**Gap between filled and empty levels and defect formation energy for a set of point defects in crystals that contain oxygen**

This table holds calculated values of the gap between filled and empty levels and defect formation energy for 7 point defects in crystals that contain oxygen, obtained with PBE in ABINIT 10.8.3.

```
crystal     crystal structure                                             defect  gap between filled and empty levels (eV)  defect formation energy (eV)
ZrTi2Pb3O9               Pmm2         Pb vacancy (site 1 of 2), cell of 29 atoms                                       0.9                          4.01
Li2TaNbO6                  R3                       Ta vacancy, cell of 39 atoms                                       0.0                         17.41
Zr3HfO8                    P1  Hf-on-Zr antisite (site 3 of 3), cell of 36 atoms                                       3.7                         −0.21
ZrHfO4                   P2_1                  Hf interstitial, cell of 25 atoms                                       0.4                          5.09
Al2GaInO6                  R3                Ga-on-In antisite, cell of 40 atoms                                       2.9                         −0.79
SiO2                   P3_121                  Li interstitial, cell of 28 atoms                                       0.0                          1.41
MgZnO2                   C2/m                Mg-on-Zn antisite, cell of 32 atoms                                       2.3                         −2.82
```

The gap between filled and empty levels and the defect formation energy largely run against each other: a larger gap between filled and empty levels usually comes with a lower defect formation energy. The tendency does not hold for the Hf-on-Zr antisite in Zr3HfO8 and the Mg-on-Zn antisite in MgZnO2. With 3.7 eV against 2.3 eV, the Hf-on-Zr antisite in Zr3HfO8 has the larger gap between filled and empty levels, yet its defect formation energy is higher: −0.21 eV against −2.82 eV.

Each defect is neutral, and its energy counts the atoms it adds or removes against the pure elements.